**Films that contain zinc: surface energy and mean nearest-neighbour distance**

This entry holds the surface energy and mean nearest-neighbour distance of 13 films that contain zinc, as calculated with SevenNet-l3i5 in SevenNet.

```
crystal           crystal structure    film  surface energy (J/m²)  mean nearest-neighbour distance (Å)
Zn5TeS4(100)                  I-4m2   4.0 Å                    0.3                                 2.30
ZnTe(110)               zinc blende  13.1 Å                    0.2                                 2.64
ZnHgSe2(11-20)                  R3m   8.5 Å                    0.2                                 2.50
Na2ZnGeO4(010)                 C2/m   4.5 Å                    0.9                                 1.96
ZnGeN2(11-20)                  P3m1   4.8 Å                    1.2                                 1.86
ZnAu(11-20)               NiAs type   8.1 Å                    0.6                                 2.65
Mg4ZnO5(110)                   I4/m   9.4 Å                    1.5                                 2.04
MnZnTeO(11-20)                 P3m1   5.9 Å                    0.1                                 2.12
MnZnS2(11-20)                  P3m1   3.8 Å                    0.3                                 2.30
Zn5TeSe4(100)                 I-4m2   8.1 Å                    0.3                                 2.46
MgZn2O3(110)                 Cmc2_1   9.7 Å                    1.0                                 1.94
Zn2CdHg3Te6(010)                 Cm  20.1 Å                    0.1                                 2.74
Mg2ZnO3(010)                   Immm   8.6 Å                    0.7                                 2.12
```

In most pairs of crystals, the one with the larger mean nearest-neighbour distance has the lower surface energy. The tendency does not hold for ZnAu(11-20) and MnZnTeO(11-20). Although ZnAu(11-20) has the larger mean nearest-neighbour distance, 2.65 Å compared with 2.12 Å, its surface energy of 0.6 J/m² is higher than the 0.1 J/m² of MnZnTeO(11-20). The mean nearest-neighbour distance is largest for Zn2CdHg3Te6(010), with 2.74 Å, and smallest for ZnGeN2(11-20), with 1.86 Å.